Calculations with PBEsol, run in Quantum ESPRESSO 7.5, gave the c-axis thermal expansion coefficient at 300 K, Grüneisen parameter and lattice parameter a of 6 crystals of the CdI2 type, which are listed in the table.

\begin{tabular}{lrrr}
\hline
crystal & c-axis thermal expansion coefficient at 300 K (×10⁻⁶/K) & Grüneisen parameter at 300 K & a (Å) \\
\hline
CuRu2 & 9 & 2.0 & 2.651 \\
IrRu2 & 6 & 2.4 & 2.675 \\
PtRu2 & 5 & 2.3 & 2.694 \\
V2C & 3 & 1.2 & 2.859 \\
Ta2C & 4 & 1.4 & 3.094 \\
BaSi2 & 7 & 1.2 & 4.038 \\
\hline
\end{tabular}

In this set, the lattice parameter a was largest for BaSi2, with 4.038 Å, and smallest for CuRu2, with 2.651 Å. Crystals with a larger Grüneisen parameter mostly had a smaller lattice parameter a. Against this tendency, IrRu2 had a larger Grüneisen parameter than CuRu2 (2.4 against 2.0) but a lattice parameter a that was larger (2.675 Å against 2.651 Å).